Crystals of space group P-3m1: transverse speed of sound and elastic constant C33

For 13 crystals of space group P-3m1, the transverse speed of sound and elastic constant C33 were calculated with PET-OMAD-S in UPET and collected in the table below.

| crystal | transverse speed of sound (km/s) | C33 (GPa) |
|---|---|---|
| ZnPtGe2 | 1.16 | 210.8 |
| V2C | 3.82 | 421.6 |
| Nb2VC3 | 4.61 | 435.5 |
| Na2PdC2 | 2.59 | 365.4 |
| CaMg2As2 | 3.23 | 82.5 |
| Ti3CN2 | 5.72 | 457.2 |
| SrCd2Sb2 | 1.61 | 59.3 |
| CaCd2Sb2 | 1.74 | 66.6 |
| Hf2VN3 | 3.29 | 391.0 |
| Sr2CaSe3 | 2.53 | 73.0 |
| BaCd2Sb2 | 1.42 | 55.7 |
| SnPb2S3 | 1.91 | 69.0 |
| Ti4W5 | 1.62 | 263.3 |

Of all entries, Ti3CN2 had the highest transverse speed of sound, at 5.72 km/s, and ZnPtGe2 the lowest, at 1.16 km/s. In most pairs of crystals, the one with the higher transverse speed of sound also had the higher elastic constant C33. An example that did not follow was CaCd2Sb2 against ZnPtGe2. The transverse speed of sound was 1.74 km/s for CaCd2Sb2 and 1.16 km/s for ZnPtGe2, yet the elastic constant C33 of CaCd2Sb2 (66.6 GPa) was lower than that of ZnPtGe2 (210.8 GPa). Likewise, Sr2CaSe3 had a higher transverse speed of sound than Ti4W5, 2.53 km/s compared with 1.62 km/s. Its elastic constant C33, at 73.0 GPa, was nevertheless lower than the 263.3 GPa recorded for Ti4W5. For the series CaCd2Sb2 1.74 km/s, SrCd2Sb2 1.61 km/s, BaCd2Sb2 1.42 km/s, where one element was replaced by the next heavier one in its group each time, the transverse speed of sound fell throughout. Although CaMg2As2 and Hf2VN3 were close in transverse speed of sound, at 3.23 km/s and 3.29 km/s, their elastic constants C33 of 82.5 GPa and 391.0 GPa were clearly apart.